## Effective hole mass and lattice parameter a of crystals of space group I-42m

This section reports the effective hole mass and lattice parameter a of 8 crystals of space group I-42m. The values were computed at the PBEsol+D3 level using SIESTA 5.4.2.

| crystal | hole mass (mₑ) | a (Å) |
|---|---|---|
| AlGaTl2Se4 | 0.47 | 7.939 |
| K6ZnCdH10 | 1.63 | 7.367 |
| KAg2PS4 | 0.43 | 6.593 |
| Al4Sb3As | 0.19 | 6.041 |
| Mg2AlCuSe4 | 0.63 | 5.731 |
| Ga3AlAs4 | 0.12 | 5.673 |
| KLaSn2O6 | 1.29 | 5.662 |
| Li2CdSnS4 | 0.53 | 5.620 |

In this table, the lattice parameter a and the effective hole mass show no clear relation. Such calculations do not establish that the crystals can be made. Some of them have been described only on paper.